Crystals of space group P-1: band gaps

For 8 crystals of space group P-1, the band gaps were calculated with optB88-vdW in VASP 6.6.1 and are given in the table. The calculations were based on structures previously relaxed with r2SCAN+D3(BJ). Values of the mean atomic mass derive from the formula rather than from the calculations.

```
crystal     mean atomic mass (u)  band gap (eV)
H5C9SClO                      12          1.286
H2Se6C7                       37          0.803
H3Se2C4NO                     22          0.667
TeH2C6S2I2                    40          0.509
C4S3N5                        18          0.000
H2SeC6S2I2                    36          0.000
Te2H3C4NO                     31          0.000
H2C6S2I2O                     31          0.000
```

For these crystals, the mean atomic mass shows no clear dependence on the band gap.